All values below come from HSE06 calculations in the unnamed code and give the ionisation energy and electron affinity of 10 films that contain barium.

| crystal | crystal structure | film | ionisation energy (eV) | electron affinity (eV) |
|---|---|---|---|---|
| BaTiS4(001) | C2/c | 11.1 Å | 5.792 | 3.53 |
| Ba2Sn3O8(110) | C2/m | 11.4 Å | 5.892 | 2.29 |
| BaMgF4(010) | Cmc2_1 | 7.3 Å | 9.628 | 1.05 |
| Ba2SrS3(010) | Immm | 9.3 Å | 4.893 | 1.68 |
| Ba2Cu2O3(100) | C2/m | 19.4 Å | 4.388 | 1.17 |
| Ba3ZnN2O(110) | P4/mmm | 11.5 Å | 2.744 | 1.40 |
| BaMg2As2(11-20) | P-3m1 | 6.7 Å | 4.171 | 2.89 |
| Ba3Lu2O6(101) | I4/mmm | 12.6 Å | 4.944 | 1.07 |
| BaY2NiO5(100) | Immm | 3.7 Å | 5.024 | 1.51 |
| Ba2ZrO4(100) | I4/mmm | 10.4 Å | 4.529 | 0.90 |

At the top in electron affinity stands BaTiS4(001) with 3.53 eV, at the bottom Ba2ZrO4(100) with 0.90 eV. Knowing the ionisation energy of a crystal here says little about its electron affinity.